The table holds 8 crystals that contain bismuth. It lists their mean nearest-neighbour distance, formation energy, effective electron mass and effective hole mass. SIESTA was used to compute these with LDA.

```
crystal                mean nearest-neighbour distance (Å)  formation energy (eV/atom)  electron mass (mₑ)  hole mass (mₑ)
ScGeBiTe4 (R3m)                                     2.9259                     -0.5355                 0.4            0.17
Ba3Na3BiP2 (P-6)                                    3.1259                     -0.8809                 0.2            0.20
KTl2Bi3S6 (C2/m)                                    2.8956                     -0.7139                 0.2            0.32
BiTeF (P6_3mc)                                      2.6857                     -1.1907                 0.2            0.35
BiSb3Br4O4 (I4mm)                                   2.5297                     -1.4271                 0.4            0.79
BiSbBr2O2 (Imma)                                    2.5356                     -1.4628                 0.5            1.16
ZrCoBi (half-Heusler)                               2.6429                     -0.4833                 1.6            1.21
Sc2InBiO6 (Cm)                                      2.0954                     -2.8107                 1.3            1.63
```

The formation energy mostly grows with the mean nearest-neighbour distance. A few crystals may break this pattern. Ba3Na3BiP2 and ZrCoBi go against this tendency. Ba3Na3BiP2 has the larger mean nearest-neighbour distance, 3.1259 Å against 2.6429 Å. Yet its formation energy is lower, -0.8809 eV/atom against -0.4833 eV/atom.

These results do not tell us whether every crystal here can be made. Some of them exist only on paper.